# Crystals of two elements: calculated volume per atom and density

Using the unnamed code with PBE, the volume per atom and density were calculated for 13 crystals of two elements, and the table below presents them side by side. The mean atomic mass given in the table is not a result of the calculations but follows directly from the chemical formula.

```
crystal           volume per atom (Å³)  mean atomic mass (u)  density (g/cm³)
AuRe2 (P6_3/mmc)                  15.8                   190            19.92
PbS (I4_1md)                      27.2                   120             7.29
OsSi (CsCl type)                  13.0                   109            13.96
Ag2Rh (P6_3/mmc)                  16.4                   106            10.75
PdRu4 (P4/mmm)                    20.7                   102             8.18
TaH (WC type)                     10.7                    91            14.05
Cu2Ru (P6/mmm)                    12.8                    76             9.87
BaCa2 (I4/mmm)                    48.9                    72             2.46
Zr3S2 (I4/mmm)                    19.5                    68             5.76
Nb2O (Pnnm)                       13.7                    67             8.15
KNb (WC type)                     25.6                    66             4.28
GaCo (Fd-3m)                      12.6                    64             8.46
Sc3Cr (Fm-3m)                     19.9                    47             3.90
```

The volume per atom ranges from 10.7 Å³ for TaH up to 48.9 Å³ for BaCa2, so these two crystals mark the smallest and the largest volume per atom in the table. The table suggests that the volume per atom runs against the density, so that a higher density generally goes along with a smaller volume per atom. AuRe2 and GaCo run against this tendency. AuRe2 has the higher density (19.92 g/cm³ against 8.46 g/cm³), while its volume per atom of 15.8 Å³ is larger than the 12.6 Å³ of GaCo. Comparing AuRe2 with GaCo, we find that AuRe2 is denser even though its volume per atom is larger. Its atoms are simply heavier on average, at 190 u against 64 u, and since density is the mean atomic mass over the volume per atom, this difference in mass outweighs the difference in volume. PbS and Sc3Cr also do not follow the pattern, since PbS has the higher density of the two, 7.29 g/cm³ to 3.90 g/cm³, while its volume per atom of 27.2 Å³ is larger than the 19.9 Å³ of Sc3Cr. Density is the mean atomic mass divided by the volume per atom, and this explains why PbS is denser than Sc3Cr despite having the larger volume per atom. The atoms of PbS are heavier on average, 120 u as opposed to 47 u, and the higher mass outweighs the larger volume.